For 15 crystals of space group Pmm2 that contain oxygen, the band gaps were calculated with PBE in Quantum ESPRESSO. The results are given below. All structures had previously been relaxed with PBEsol. No calculation is needed for the mean atomic mass, which is fixed by the formula.

| crystal | mean atomic mass (u) | band gap (eV) |
|---|---|---|
| Hf3NbO8 | 63.03 | 0.000 |
| ZrHf2NbO8 | 55.76 | 0.000 |
| V2AuBiO6 | 60.38 | 0.000 |
| ZrHfNb2O8 | 48.63 | 0.000 |
| GaAgSO | 56.41 | 0.000 |
| WMoO6 | 46.97 | 0.274 |
| Zr2GaAuO6 | 54.51 | 0.672 |
| Na2CdSiO4 | 31.31 | 0.736 |
| LiHf2GaO6 | 52.96 | 1.756 |
| BaTi2PbO6 | 53.63 | 2.041 |
| Ta2O5 | 63.13 | 2.136 |
| ZrTiPb2O6 | 64.95 | 2.321 |
| ZrTi2SnO8 | 36.14 | 2.390 |
| ScTaPb2O6 | 73.63 | 2.662 |
| SrMgZrHfO6 | 47.76 | 2.962 |

The data give no clear connection between band gap and mean atomic mass.